**Calculated maximum atomic spin moment, gap between filled and empty levels, distance to the site's neighbours and change in volume per atom of point defects in crystals that contain selenium**

Each row of the table is one of 7 point defects in crystals that contain selenium. The columns give the maximum atomic spin moment, gap between filled and empty levels, distance to the site's neighbours and change in volume per atom. All entries were obtained with PBEsol in VASP 6.6.1.

| crystal | crystal structure | defect | max. spin moment of an atom (μB) | gap between filled and empty levels (eV) | mean distance to neighbours (Å) | change in volume (%) |
|---|---|---|---|---|---|---|
| MnSe2O6 | P2_1/c | 25% Sb | 2.6 | 0.4 | 1.9737 | −0.48 |
| CdSe | zinc blende | 6.25% Mn | 4.2 | 0.3 | 2.5028 | −1.06 |
| Na2MgSe2 | Ibam | As-doped, cell of 30 atoms | 0.3 | 0.2 | 2.9513 | 0.36 |
| Cu2ZnSnSe4 | I-4 | W-doped, cell of 40 atoms | 1.2 | 0.0 | 2.4198 | −1.03 |
| MgSe | zinc blende | As-doped, cell of 32 atoms | 0.3 | 0.0 | 2.6023 | 0.46 |
| TaCu2AgSe4 | P-42m | Mo-doped, cell of 32 atoms | 0.6 | 0.0 | 2.4237 | −0.50 |
| Cr2CdSe4 | spinel | Fe-doped, cell of 28 atoms | 3.1 | 0.0 | 2.4208 | −2.17 |

The maximum atomic spin moment and the change in volume per atom tend to move in opposite directions. This holds for most entries. An exception appears with MnSe2O6 with 25% Sb and W-doped Cu2ZnSnSe4. With 2.6 μB, MnSe2O6 with 25% Sb has the larger maximum atomic spin moment, while W-doped Cu2ZnSnSe4 has 1.2 μB. The change in volume per atom of MnSe2O6 with 25% Sb, −0.48 %, is larger than the −1.03 % of W-doped Cu2ZnSnSe4.